A table of calculated mean nearest-neighbour distance and band gap for crystals of space group I-42d

Calculations with rev-vdW-DF2 in CP2K 2026.2 gave the mean nearest-neighbour distance and band gap for 8 crystals of space group I-42d, which are tabulated below. The column for mean atomic mass followed from the composition alone and did not depend on the calculations.

```
crystal	mean nearest-neighbour distance (Å)	mean atomic mass (u)	band gap (eV)
LiGaS2	2.3368	35.2	2.8
CuBS2	2.0324	34.6	1.7
ZnSnSb2	2.7344	106.9	0.0
GeSnP2	2.4952	63.3	0.0
SnO2	1.9790	50.2	2.2
LiBS2	2.0581	20.5	2.4
GeO2	1.7755	34.9	3.5
LiAlS2	2.3096	24.5	3.6
```

In the series LiBS2 2.4 eV, LiAlS2 3.6 eV, LiGaS2 2.8 eV, where only one element changed down its group, the band gap rose at some steps and fell at others. A higher mean atomic mass was, as a rule, accompanied by a smaller band gap. Against this tendency, the mean atomic mass of LiGaS2 (35.2 u) exceeded that of CuBS2 (34.6 u), while the band gap of LiGaS2, at 2.8 eV, was larger than that of CuBS2, at 1.7 eV. A close match in mean atomic mass between CuBS2 (34.6 u) and GeO2 (34.9 u) was not reflected in the band gap, which was 1.7 eV and 3.5 eV, respectively. A mean band gap of 0.7 eV was found for the 3 crystals that contain tin, and one of 2.8 eV for the rest.